The volume per atom and formation energy below were calculated for 7 crystals of space group P4/mmm with MACE-MPA-0, using MACE.

| crystal | volume per atom (Å³) | formation energy (eV/atom) |
|---|---|---|
| La2AlCu | 25.7 | −0.246 |
| Nb2PtRu | 16.5 | −0.372 |
| NbIr | 16.2 | −0.511 |
| ScAgSe2 | 21.7 | −0.967 |
| Li6S2ICl | 20.5 | −1.325 |
| ZrRuPb2O6 | 14.0 | −1.799 |
| BaSrHfTiO6 | 13.7 | −3.379 |

Crystals with a higher formation energy mostly have a larger volume per atom as well. Nb2PtRu and ScAgSe2 break the pattern. The formation energy of Nb2PtRu is higher (−0.372 eV/atom against −0.967 eV/atom), but its volume per atom is smaller (16.5 Å³ against 21.7 Å³). The volume per atom is largest for La2AlCu, at 25.7 Å³, and smallest for BaSrHfTiO6, at 13.7 Å³.